Table of band gaps for crystals of space group Cmc2_1 that contain sulfur

We calculated the band gaps of 12 crystals of space group Cmc2_1 that contain sulfur with HSE06@PBE in GPAW. The table collects the results. The structures had been relaxed with r2SCAN before these calculations. The mean atomic mass follows from the formula and is not a calculated result.

```
crystal	mean atomic mass (u)	band gap (eV)
Zn3Te2S	80.6	2.4
Na6ZnSe2S2	38.7	2.8
Cd3Se2S	87.9	1.6
Cd3TeS2	88.2	1.8
Zn3Se2S	64.4	2.7
Zn3SO2	43.4	2.8
Cs2S3	72.4	2.4
Mg2ZnSe2S	50.7	3.5
Cd3SeS2	80.1	1.8
Mg2CdSe2S	58.5	3.0
Mg3Se2S	43.8	3.8
Li2S3	22.0	2.5
```

The band gap is largest for Mg3Se2S (3.8 eV) and smallest for Cd3Se2S (1.6 eV). Where the band gap is larger, the mean atomic mass is mostly lower. Compared with Li2S3, Mg2ZnSe2S has the larger band gap (3.5 eV against 2.5 eV), yet its mean atomic mass is higher, at 50.7 u against 22.0 u. Mg3Se2S is a further exception: its band gap is larger than that of Na6ZnSe2S2 (3.8 eV vs. 2.8 eV), yet its mean atomic mass is higher than that of Na6ZnSe2S2 (43.8 u vs. 38.7 u). Averaged over the 3 crystals that contain magnesium, the band gap is 3.4 eV. The remaining crystals average 2.3 eV. Calculations of this kind do not establish that each of these crystals can be prepared, and some are purely hypothetical.